Comparison of mean nearest-neighbour distance, shear modulus and Grüneisen parameter across crystals of space group Pm-3m that contain iodine

The following values of mean nearest-neighbour distance, shear modulus and Grüneisen parameter were computed for 6 crystals of space group Pm-3m that contain iodine. All calculations were performed with PBEsol in VASP.

<table>
<tr><th>crystal</th><th>mean nearest-neighbour distance (Å)</th><th>shear modulus (GPa)</th><th>Grüneisen parameter at 300 K</th></tr>
<tr><td>CsRb3I4</td><td>3.70</td><td>5</td><td>1.6</td></tr>
<tr><td>Rb4ICl3</td><td>3.40</td><td>7</td><td>1.9</td></tr>
<tr><td>Na4ICl3</td><td>2.93</td><td>13</td><td>2.1</td></tr>
<tr><td>RbK3I4</td><td>3.55</td><td>6</td><td>1.6</td></tr>
<tr><td>K4IBr3</td><td>3.35</td><td>7</td><td>1.7</td></tr>
<tr><td>K4I3Br</td><td>3.46</td><td>6</td><td>1.7</td></tr>
</table>

The mean nearest-neighbour distance ranges from 2.93 Å for Na4ICl3 to 3.70 Å for CsRb3I4. The mean nearest-neighbour distance and the shear modulus are seen to move in opposite directions in most cases, so that crystals with a larger mean nearest-neighbour distance tend to show a lower shear modulus.